For 17 crystals of space group Pmm2, the shear modulus, density and bulk modulus were calculated with MACE-MPA-0 in MACE. The results follow.

| crystal | shear modulus (GPa) | density (g/cm³) | bulk modulus (GPa) |
|---|---|---|---|
| Hf2SeN | 64.27 | 11.79 | 159.9 |
| AlCuRh2 | 72.36 | 9.05 | 182.8 |
| RbTiSeO | 10.33 | 3.57 | 34.8 |
| Zr3Co2Ni2Si5 | 45.19 | 5.70 | 145.6 |
| NaAgGeO3 | 21.92 | 4.66 | 56.1 |
| TaWMo2P4 | 137.24 | 9.77 | 242.6 |
| MnFeCo2Ni4 | 93.59 | 8.50 | 181.9 |
| Ca2ScTaO6 | 48.50 | 4.90 | 102.7 |
| Ni2AgAu | 44.25 | 11.95 | 129.7 |
| ScCuSO | 46.48 | 4.41 | 93.0 |
| Ge2SnPb3C2 | 18.47 | 7.78 | 59.4 |
| Al5NiAg2 | 27.68 | 5.46 | 92.8 |
| In4Sb3P | 18.01 | 5.31 | 44.2 |
| Al2CuAg | 34.85 | 6.20 | 98.2 |
| Nb2WMo | 80.73 | 11.43 | 259.2 |
| Ni2AgSn | 32.74 | 9.54 | 118.2 |
| Nb2AsP | 97.79 | 7.33 | 191.5 |

At the two ends of the range in density stand Ni2AgAu, with 11.95 g/cm³, and RbTiSeO, with 3.57 g/cm³. Where the density is higher, the bulk modulus is mostly higher too. Ni2AgAu and Nb2AsP depart from this. Ni2AgAu has the higher density (11.95 g/cm³ against 7.33 g/cm³), yet its bulk modulus is lower (129.7 GPa against 191.5 GPa). Crystals that contain oxygen, 4 in number, show a mean density of 4.38 g/cm³, while the others show 8.45 g/cm³.